Listed here are the formation energy, mean nearest-neighbour distance and density of 8 crystals that contain cadmium. Each value was computed with PET-OMat-S in UPET.

```
crystal        structure  formation energy (eV/atom)  mean nearest-neighbour distance (Å)  density (g/cm³)
GaCdGeH             P3m1                       0.252                                2.097              5.7
ZnBe2CdTe2Se2         Cm                      −0.516                                2.402              5.2
BeCd2PbSe4          Pmm2                      −0.562                                2.504              5.6
Be2CdTe3            C222                      −0.181                                2.563              5.8
VCrCd2Pt2            R3m                       0.176                                2.604             10.4
ZnCd2Te2S           P3m1                      −0.436                                2.664              5.2
In2CdSnAs4         I-42m                      −0.178                                2.671              5.3
La2CdP2Te          P-6m2                      −1.030                                2.736              4.6
```

Of these crystals, GaCdGeH has the highest formation energy, at 0.252 eV/atom. La2CdP2Te has the lowest formation energy, at −1.030 eV/atom. A higher density goes with a higher formation energy in most cases here. Compare BeCd2PbSe4 and ZnCd2Te2S. The density is higher for BeCd2PbSe4 (5.6 g/cm³) than for ZnCd2Te2S (5.2 g/cm³). The formation energy is lower for BeCd2PbSe4 (−0.562 eV/atom) than for ZnCd2Te2S (−0.436 eV/atom).